None of the numbers below were measured. The band gaps of these 12 crystals of two elements were calculated with TASK in GPAW. The crystal structures were relaxed beforehand with HSE06, a different method from the one used for these values. Unlike the other properties, the mean atomic mass needs no calculation beyond simple arithmetic, since it comes straight from the formula.

| crystal | structure | mean atomic mass (u) | band gap (eV) |
|---|---|---|---|
| MgS | rock salt | 28.2 | 5.1 |
| MgS | NiAs type | 28.2 | 5.5 |
| SnS | Cmcm | 75.4 | 1.0 |
| GeC | zinc blende | 42.3 | 2.2 |
| GeTe | R3m | 100.1 | 0.8 |
| ZnTe | P6_3mc | 96.5 | 2.5 |
| SiC | P6_3mc | 20.0 | 3.0 |
| GeSe2 | I-42d | 76.9 | 2.6 |
| SnO2 | rutile | 50.2 | 2.8 |
| Rb2O | antifluorite | 62.3 | 3.9 |
| Cu2Se | Pn-3m | 68.7 | 2.3 |
| CaS | P6_3/mmc | 36.1 | 4.2 |

Of all the crystals here, MgS (NiAs type) has the largest band gap (5.5 eV) and GeTe the smallest (0.8 eV). The mean atomic mass generally moves against the band gap. Crystals with a larger band gap mostly show a lower mean atomic mass, even if not all of them do. The trend does not hold for GeSe2 and GeC. With 2.6 eV against 2.2 eV, GeSe2 is the one whose band gap is larger, but its mean atomic mass is higher (76.9 u against 42.3 u). On average, the band gap is 1.9 eV for the 3 crystals that contain germanium and 3.4 eV for the others.